**Calculated mean nearest-neighbour distance and minimum direct gap of crystals that contain indium**

For 8 crystals that contain indium, the mean nearest-neighbour distance and minimum direct gap were calculated with r2SCAN+rVV10 using VASP 6.6.1, and the results are gathered in the following table.

```
crystal    structure  mean nearest-neighbour distance (Å)  minimum direct gap (eV)
InBP2          P-4m2                               2.1750                      0.7
InAlN2        P4/mmm                               2.2023                      3.1
Sc2InN3       I4/mmm                               2.2334                      0.9
GaInSe2        P-6m2                               2.5413                      1.0
GaInSe2       P6_3mc                               2.5567                      0.9
AlIn3As4        P3m1                               2.5616                      0.6
GaInTe2        P-3m1                               2.6849                      0.7
ScInTeSe2        R3m                               2.7589                      1.1
```

The largest minimum direct gap in the table is found for InAlN2, namely 3.1 eV, and the smallest for AlIn3As4, namely 0.6 eV. No clear relation between the mean nearest-neighbour distance and the minimum direct gap emerges from these results.